### Computed lattice parameter a and band gap in crystals of space group R-3 that contain selenium

The following 8 crystals of space group R-3 that contain selenium are listed with their lattice parameter a and band gap, as calculated with PBE+D3(BJ) in the program VASP 6.6.1.

| crystal | a (Å) | band gap (eV) |
|---|---|---|
| Hf2TiSe6 | 6.31 | 0.00 |
| AsHSe3 | 6.40 | 0.00 |
| BeSbSe3 | 6.41 | 0.00 |
| TiSn2Se6 | 6.59 | 0.00 |
| AgBiP2Se6 | 6.64 | 1.19 |
| MgSbSe3 | 6.65 | 0.85 |
| CaSbSe3 | 6.95 | 1.20 |
| SrSbSe3 | 7.18 | 1.25 |

The lattice parameter a generally follows the band gap. A larger band gap usually comes with a larger lattice parameter a, though not in every case. AgBiP2Se6 and MgSbSe3 go against this tendency. The band gap of AgBiP2Se6 is larger (1.19 eV against 0.85 eV), while its lattice parameter a is smaller: 6.64 Å against 6.65 Å.

Band gaps calculated with PBE+D3(BJ) are usually smaller than measured ones.